## Effective electron mass, Debye temperature and Young's modulus of crystals that contain aluminium

So what's in the table: 14 crystals that contain aluminium, with effective electron mass, Debye temperature and Young's modulus for each, worked out using LDA in CP2K.

```
crystal      structure  electron mass (mₑ)  elastic Debye temperature (K)  Young's modulus (GPa)
ScAlN2            R-3m               0.338                         964.22                    410
ScAlO3             R3c               3.093                         797.47                    277
AlBP2              R3m               0.318                         705.75                    186
YAlO3             Imma               0.751                         690.66                    282
Al2GaInO6           R3               0.318                         668.72                    274
AlInO3             R3c               0.301                         635.10                    271
Sc2AlGaO6           Cm               0.600                         595.43                    180
Al7AsP6            R3m               0.314                         520.95                    122
AlAs          wurtzite               0.293                         389.31                    105
AlGa2As3         I-4m2               0.056                         356.56                    112
Al3GaSb2As2         Pm               0.084                         321.02                     92
Al4Sb3As         P-43m               0.166                         314.55                     87
Al2InSb2As          Cm               0.069                         276.58                     79
Al2GaInSb4          Cm               0.054                         259.04                     75
```

Of all the crystals listed, ScAlN2 comes out with the highest Debye temperature, 964.22 K, while Al2GaInSb4 has the lowest, 259.04 K. In most cases, a crystal with a higher Young's modulus also has a higher Debye temperature. One exception is Al2GaInO6 against AlBP2: Al2GaInO6 has the higher Young's modulus (274 GPa versus 186 GPa), but its Debye temperature is lower, 668.72 K versus 705.75 K. Averaged over the 4 crystals that contain antimony, Debye temperature comes to 292.80 K. For all the others it's 632.42 K.